**Calculated densities of states near the Fermi level for crystals of space group R-3m**

We look at 6 crystals of space group R-3m. Their densities of states near the Fermi level were calculated with SCAN. The code was VASP 6.6.1. Before these calculations, the structures had been relaxed with LDA. Unlike the other columns, the mean atomic mass is not computed. The formula gives it.

| crystal | mean atomic mass (u) | DOS within 0.2 eV of the Fermi level (states/eV per atom) |
|---|---|---|
| NiRu | 80 | 1.062 |
| Nb4VN5 | 49 | 0.522 |
| TaNb4N5 | 62 | 0.433 |
| TaC | 96 | 0.349 |
| PbC | 110 | 0.327 |
| Tl4C3 | 122 | 0.161 |

The highest density of states near the Fermi level in the table belongs to NiRu. The lowest belongs to Tl4C3. There is a tendency here. A higher density of states near the Fermi level mostly means a lower mean atomic mass.

The tendency does not hold for NiRu and Nb4VN5. The density of states near the Fermi level is 1.062 states/eV per atom for NiRu and 0.522 states/eV per atom for Nb4VN5. The mean atomic mass is 80 u for NiRu and 49 u for Nb4VN5, so higher for NiRu. The mean density of states near the Fermi level is 0.279 states/eV per atom for the 3 crystals that contain carbon, and 0.672 states/eV per atom for the others.